# Crystals of space group P-6m2 that contain phosphorus, calculated elastic constant C44 and Debye temperature

This page collects calculated elastic constant C44 and Debye temperature for 11 crystals of space group P-6m2 that contain phosphorus. The calculations were carried out in UPET at the PET-MAD-S 1.6 level.

| crystal | C44 (GPa) | elastic Debye temperature (K) |
|---|---|---|
| Mo2SiP | 188.4 | 637 |
| Ta4NbP5 | 163.4 | 434 |
| Nb2AsP | 162.0 | 501 |
| Mo2AsP | 147.4 | 538 |
| Mo2SbP | 136.8 | 456 |
| Ca2Cu2AsP | 42.0 | 405 |
| Ba2Cu2AsP | 35.4 | 285 |
| K2ZnCdP2 | 17.5 | 308 |
| Lu4AsPSe3 | 11.5 | 186 |
| K4PCl | 8.7 | 198 |
| Na6BiP | 6.6 | 207 |

Of all crystals in the table, Lu4AsPSe3 has the lowest Debye temperature (186 K) and Mo2SiP the highest (637 K). A tendency can be seen for the Debye temperature to be higher in crystals whose elastic constant C44 is higher.

Ta4NbP5 and Mo2AsP go against this. Although the elastic constant C44 of Ta4NbP5 (163.4 GPa) is higher than that of Mo2AsP (147.4 GPa), a lower Debye temperature is obtained for Ta4NbP5: 434 K against 538 K. The tendency is also broken by Lu4AsPSe3 and Na6BiP. With 11.5 GPa, the elastic constant C44 of Lu4AsPSe3 is higher than the 6.6 GPa of Na6BiP, whereas its Debye temperature of 186 K is lower than the 207 K of Na6BiP. Averaged over the 3 crystals that contain molybdenum, the Debye temperature is 544 K. For the remaining crystals, the average is 316 K.